We calculated the mean nearest-neighbour distance and density of states near the Fermi level of 7 sheets that contain rhenium with PBE. The calculations were run in VASP, and the results are collected in the table below.

```
crystal    mean nearest-neighbour distance (Å)  DOS within 0.2 eV of the Fermi level (states/eV per atom)
ReWS4                                    2.401                                                        0.5
TaRe2SeS5                                2.415                                                        0.4
Re2SeS3                                  2.421                                                        0.3
Re2Se3S                                  2.459                                                        0.3
ReTeS                                    2.515                                                        0.9
ReMoSe4                                  2.526                                                        0.5
ReWTeSe3                                 2.560                                                        0.4
```

The mean nearest-neighbour distance does not follow the density of states near the Fermi level in any clear way across the crystals listed. Among these crystals the mean nearest-neighbour distance is largest for ReWTeSe3 and smallest for ReWS4, with values of 2.560 Å and 2.401 Å.